Change in volume per atom and distance to the site's neighbours across point defects in crystals that contain selenium

The table below lists 17 point defects in crystals that contain selenium with their change in volume per atom and distance to the site's neighbours, all calculated with r2SCAN in VASP.

| crystal | crystal structure | defect | change in volume (%) | mean distance to neighbours (Å) |
|---|---|---|---|---|
| ZnCd2Hg3Se6 | Cm | 16.7% Cl | 8.961 | 3.0513 |
| GaIn2Te2Se | P3m1 | 25% Pb | 3.161 | 3.2536 |
| Zn3SeS2 | R3m | 8.33% Cl | 2.267 | 2.5627 |
| ZnCd2TeSe2 | P3m1 | 12.5% Bi | 2.248 | 2.8392 |
| Pb7SeS6 | R-3m | 5.56% Br | 1.298 | 3.2122 |
| GaCuSe2 | I-42d | 25% Mo | 0.812 | 2.4451 |
| CaSe | rock salt | As-doped, cell of 32 atoms | 0.321 | 2.9845 |
| YSe | rock salt | 6.25% P | −0.107 | 2.7382 |
| Zn3Cd5Se4S4 | Cm | 10% Ga | −0.331 | 2.3947 |
| Pb6Te5Se | P2/m | S-doped, cell of 24 atoms | −0.644 | 3.1543 |
| PbSe2 | I4/mcm | P-doped, cell of 24 atoms | −0.708 | 2.2632 |
| MnSbSe2I | C2/m | 25% Sn | −0.819 | 2.9608 |
| Zn2SeS | P3m1 | 11.1% P | −0.879 | 2.3060 |
| Cd2HgSeS2 | P3m1 | Al-doped, cell of 24 atoms | −0.943 | 2.3812 |
| Ir2Se3 | Pbcn | 12.5% Co | −1.389 | 2.4437 |
| Cu2ZnSnSe4 | I-42m | Ir-doped, cell of 32 atoms | −1.941 | 2.3951 |
| SnSe2O6 | Pa-3 | Al-doped, cell of 36 atoms | −3.409 | 1.8889 |

There is a general tendency for the change in volume per atom to be larger in crystals whose distance to the site's neighbours is larger. Compare S-doped Pb6Te5Se with Zn3SeS2 with 8.33% Cl. Although the distance to the site's neighbours of S-doped Pb6Te5Se (3.1543 Å) is larger than that of Zn3SeS2 with 8.33% Cl (2.5627 Å), the change in volume per atom of S-doped Pb6Te5Se (−0.644 %) is smaller than that of Zn3SeS2 with 8.33% Cl (2.267 %). The mean change in volume per atom is 2.484 % among the 4 crystals that contain cadmium and −0.157 % among the rest.